### Computed substitution energy, distance to the site's neighbours and change in volume per atom for point defects in crystals that contain cadmium

The substitution energy, distance to the site's neighbours and change in volume per atom of 17 point defects in crystals that contain cadmium are given below. Each value is a calculated result. The calculations used r2SCAN in the unnamed plane-wave code.

```
crystal        crystal structure                                                                defect  substitution energy (eV)  mean distance to neighbours (Å)  change in volume (%)
CdAg2SnSe2S2                Fmm2                                             O-doped, cell of 32 atoms                      -0.5                            2.249                 -2.58
CdAg2SiS4                 Pmn2_1                                            Zn-doped, cell of 32 atoms                      -0.2                            2.367                 -1.78
KCdSb                     P4/nmm                                            Ge-doped, cell of 24 atoms                       1.3                            2.808                 -1.68
CdSiP2                     I-42d                                            Pd-doped, cell of 40 atoms                       0.7                            2.386                 -1.46
Cd3Hg3Te4Se2                  Cm                                            Ag-doped, cell of 24 atoms                       0.5                            2.741                 -1.24
CdHgTeS                      R3m                                            Ag-doped, cell of 28 atoms                       1.4                            2.666                 -1.13
Th8Cd3Cu                    P422                                            Au-doped, cell of 24 atoms                      -1.1                            2.847                 -0.95
BeCdGe2P4                    I-4                                            Ag-doped, cell of 40 atoms                       1.3                            2.427                 -0.68
CdHgTeSe                     R3m                                            As-doped, cell of 28 atoms                       1.5                            2.582                 -0.67
CdS                          R3m  Au-doped, −0.75% biaxial strain in the (111) plane, cell of 32 atoms                       2.8                            2.478                 -0.37
CdSe                   rock salt                                            As-doped, cell of 54 atoms                       2.0                            2.799                 -0.06
ZnCdSeS                     Pmm2                                             P-doped, cell of 32 atoms                       2.5                            2.405                 -0.01
MgCd5S6                     P3m1                                            As-doped, cell of 36 atoms                       2.6                            2.590                  0.64
CdCu2SnTe2Se2               Fmm2                                             I-doped, cell of 32 atoms                       0.3                            2.875                  1.14
Cd2SeS                     P-4m2                                            Sb-doped, cell of 32 atoms                       2.7                            2.744                  1.23
Mg2CdSeS2                 Cmc2_1                                            Sb-doped, cell of 36 atoms                       4.5                            2.800                  1.82
CdP2                      Pna2_1                                            Pb-doped, cell of 24 atoms                       1.7                            2.594                  3.80
```

The highest substitution energy belongs to Sb-doped Mg2CdSeS2, with 4.5 eV. The lowest belongs to Au-doped Th8Cd3Cu, with -1.1 eV. The change in volume per atom mostly grows with the substitution energy. A few crystals may break this pattern. An exception: Ag-doped CdHgTeS has a substitution energy of 1.4 eV, above the 0.3 eV of I-doped CdCu2SnTe2Se2. Its change in volume per atom, -1.13 %, is smaller than the 1.14 % of I-doped CdCu2SnTe2Se2.

Each defect is neutral. Its energy assumes that atoms come from or go to the pure elements.